Computed effective electron mass and minimum direct gap for a set of crystals that contain mercury

Using VASP with PBEsol, we calculated the effective electron mass and minimum direct gap of 15 crystals that contain mercury. The table summarizes the values.

| crystal | structure | electron mass (mₑ) | minimum direct gap (eV) |
|---|---|---|---|
| Cd3HgS4 | Cm | 0.077 | 0.604 |
| Zn2BeHgTe4 | C2 | 0.087 | 0.932 |
| Zn3CdHg2S6 | Cm | 0.101 | 0.713 |
| RbKHg2F6 | P4/mmm | 0.336 | 2.338 |
| ZnHgSnS4 | I-4 | 0.174 | 1.228 |
| Cs2HgS2 | Pbam | 0.537 | 2.275 |
| Zn3HgSe2S2 | Amm2 | 0.079 | 0.711 |
| CsHgF3 | cubic perovskite | 0.315 | 2.604 |
| CdAg2HgAs2S6 | P1 | 0.498 | 1.294 |
| ZnHgS2 | P-4m2 | 0.068 | 0.481 |
| Mg3HgSeS3 | P3m1 | 0.172 | 1.192 |
| Cu2HgSiS4 | Pmn2_1 | 0.146 | 0.524 |
| Zn3HgPbS5 | R3m | 0.612 | 1.048 |
| Hg3Pb2Se5 | I-4m2 | 0.289 | 0.367 |
| TiHgO3 | Imma | 0.412 | 1.316 |

In most cases, a larger minimum direct gap goes together with a larger effective electron mass. One exception: Zn2BeHgTe4 has a larger minimum direct gap than Hg3Pb2Se5 (0.932 eV against 0.367 eV), while the effective electron mass of Zn2BeHgTe4 is smaller (0.087 mₑ against 0.289 mₑ). The effective electron mass ranges from 0.068 mₑ for ZnHgS2 to 0.612 mₑ for Zn3HgPbS5.